Results for films that contain nickel: surface energy and mean nearest-neighbour distance

For 17 films that contain nickel I calculated the surface energy and mean nearest-neighbour distance with PBEsol, using VASP. The results are in the table.

| crystal | crystal structure | film | surface energy (J/m²) | mean nearest-neighbour distance (Å) |
|---|---|---|---|---|
| Ni2PdSb4(001) | C2/m | 5.3 Å | 0.39 | 2.574 |
| TlFeNiS2(100) | I-4m2 | 5.5 Å | 0.69 | 2.285 |
| BaNiS2(100) | P4/nmm | 6.5 Å | 0.74 | 2.427 |
| InNi3Bi(11-20) | P-6m2 | 8.5 Å | 0.95 | 2.511 |
| Ni3Sb(100) | Pmmn | 6.3 Å | 1.45 | 2.536 |
| NiRuSi4(11-20) | R-3m | 5.8 Å | 1.54 | 2.319 |
| CoNiSi2(100) | P2_1 | 4.4 Å | 1.61 | 2.267 |
| Al2NiCuPt(11-20) | P3m1 | 8.1 Å | 1.68 | 2.430 |
| Al4Ni3(110) | C2/m | 10.8 Å | 1.72 | 2.360 |
| Al6Ni5Cu(010) | Cmmm | 6.1 Å | 1.78 | 2.443 |
| CoNiPd2(110) | Pmm2 | 8.5 Å | 1.84 | 2.467 |
| NiGe(100) | Pnma | 10.7 Å | 2.03 | 2.343 |
| AlNi(100) | C2/m | 16.0 Å | 2.13 | 2.423 |
| FeNi4Pd2(100) | C2/m | 12.7 Å | 2.19 | 2.463 |
| NiPt(10-10) | R-3m | 5.4 Å | 2.30 | 2.498 |
| HfCoNiSi2(100) | P4/nmm | 3.7 Å | 2.41 | 2.271 |
| NiRuSiGe(010) | Pmn2_1 | 5.5 Å | 2.45 | 2.359 |

I could not see any clear link between the mean nearest-neighbour distance and the surface energy in these results. The lowest surface energy belonged to Ni2PdSb4(001) (0.39 J/m²) and the highest surface energy to NiRuSiGe(010) (2.45 J/m²).